**Calculated minimum optical phonon frequency, Poisson's ratio, elastic constant C11 and longitudinal speed of sound for crystals of space group P-4m2**

Listed here are the minimum optical phonon frequency, Poisson's ratio, elastic constant C11 and longitudinal speed of sound of 14 crystals of space group P-4m2. All values were obtained from MACE-MPA-0 calculations run in MACE.

```json
[
  {"crystal": "FePd3Pt4", "min. optical phonon at Γ (cm⁻¹)": 85.14, "Poisson's ratio": 0.35, "C11 (GPa)": 280, "longitudinal speed of sound (km/s)": 4.467},
  {"crystal": "In3AgP2Se2", "min. optical phonon at Γ (cm⁻¹)": 29.74, "Poisson's ratio": 0.35, "C11 (GPa)": 82, "longitudinal speed of sound (km/s)": 3.837},
  {"crystal": "In2SbP", "min. optical phonon at Γ (cm⁻¹)": 53.67, "Poisson's ratio": 0.33, "C11 (GPa)": 80, "longitudinal speed of sound (km/s)": 3.828},
  {"crystal": "FeCo3Pt4", "min. optical phonon at Γ (cm⁻¹)": 87.57, "Poisson's ratio": 0.33, "C11 (GPa)": 317, "longitudinal speed of sound (km/s)": 4.859},
  {"crystal": "Cs2K3CuTeO2", "min. optical phonon at Γ (cm⁻¹)": 33.83, "Poisson's ratio": 0.31, "C11 (GPa)": 32, "longitudinal speed of sound (km/s)": 3.100},
  {"crystal": "TiFeNi3Pt3", "min. optical phonon at Γ (cm⁻¹)": 91.87, "Poisson's ratio": 0.31, "C11 (GPa)": 314, "longitudinal speed of sound (km/s)": 5.138},
  {"crystal": "Al2GaIn3Sb6", "min. optical phonon at Γ (cm⁻¹)": 34.54, "Poisson's ratio": 0.30, "C11 (GPa)": 79, "longitudinal speed of sound (km/s)": 3.798},
  {"crystal": "AlGaIn2Sb4", "min. optical phonon at Γ (cm⁻¹)": 42.62, "Poisson's ratio": 0.30, "C11 (GPa)": 79, "longitudinal speed of sound (km/s)": 3.763},
  {"crystal": "Ga3CuP2Se2", "min. optical phonon at Γ (cm⁻¹)": 55.14, "Poisson's ratio": 0.30, "C11 (GPa)": 121, "longitudinal speed of sound (km/s)": 4.857},
  {"crystal": "TiCo3Pt3Mo", "min. optical phonon at Γ (cm⁻¹)": 101.53, "Poisson's ratio": 0.29, "C11 (GPa)": 366, "longitudinal speed of sound (km/s)": 5.384},
  {"crystal": "Cs2K3AgTeO2", "min. optical phonon at Γ (cm⁻¹)": 34.58, "Poisson's ratio": 0.29, "C11 (GPa)": 35, "longitudinal speed of sound (km/s)": 3.147},
  {"crystal": "FeCo4Ni3", "min. optical phonon at Γ (cm⁻¹)": 146.47, "Poisson's ratio": 0.28, "C11 (GPa)": 273, "longitudinal speed of sound (km/s)": 6.157},
  {"crystal": "Co3Ni3PtW", "min. optical phonon at Γ (cm⁻¹)": 98.99, "Poisson's ratio": 0.28, "C11 (GPa)": 322, "longitudinal speed of sound (km/s)": 5.381},
  {"crystal": "Co4Ni3Cu", "min. optical phonon at Γ (cm⁻¹)": 144.42, "Poisson's ratio": 0.28, "C11 (GPa)": 293, "longitudinal speed of sound (km/s)": 6.201}
]
```

In terms of minimum optical phonon frequency, FeCo4Ni3 comes out on top with 146.47 cm⁻¹, and In3AgP2Se2 at the bottom with 29.74 cm⁻¹. Where a crystal has a higher minimum optical phonon frequency than another, its longitudinal speed of sound is in most cases higher as well.

Exceptions exist, such as AlGaIn2Sb4 compared with In3AgP2Se2. The minimum optical phonon frequency of AlGaIn2Sb4 (42.62 cm⁻¹) is higher than that of In3AgP2Se2 (29.74 cm⁻¹), but its longitudinal speed of sound (3.763 km/s) is lower than 3.837 km/s. The 4 crystals that contain nickel have a mean minimum optical phonon frequency of 120.44 cm⁻¹. For the remaining crystals it is 55.84 cm⁻¹.